## Comparing volume per atom and density across crystals that contain selenium

I calculated the volume per atom and density of 8 crystals that contain selenium with rev-vdW-DF2. The program used was Quantum ESPRESSO 7.5. The results are collected in the table. The mean atomic mass follows from the formula alone. No calculation was needed for it.

```
crystal,structure,volume per atom (Å³),mean atomic mass (u),density (g/cm³)
Sn2SeS3,P2_1/m,24.02,68.8,4.754
TaSeS,R3m,20.68,97.3,7.816
AlSe,R3m,25.02,53.0,3.517
Re2SeS3,P-6m2,18.00,91.3,8.417
Zr3TiSe8,P-3m1,24.30,79.4,5.429
W2Mo2Se3S5,Cm,18.92,79.7,6.999
SnSeS,P-3m1,24.70,76.6,5.148
W2Se3S,Pm,20.02,106.1,8.800
```

AlSe has a volume per atom of 25.02 Å³. This is the largest volume per atom in the table. Re2SeS3 has the smallest volume per atom, at 18.00 Å³. Crystals with a larger volume per atom tend to have a lower density. This is a general trend and not a strict rule. The trend does not hold for TaSeS and W2Mo2Se3S5. TaSeS has a volume per atom of 20.68 Å³, while W2Mo2Se3S5 has 18.92 Å³. However, TaSeS has a density of 7.816 g/cm³, which is higher than the 6.999 g/cm³ of W2Mo2Se3S5. Density is the mean atomic mass over the volume per atom. For TaSeS, the volume per atom is larger than for W2Mo2Se3S5. However, the mean atomic mass of TaSeS is 97.3 u, while that of W2Mo2Se3S5 is only 79.7 u. This higher mass makes TaSeS the denser of the two.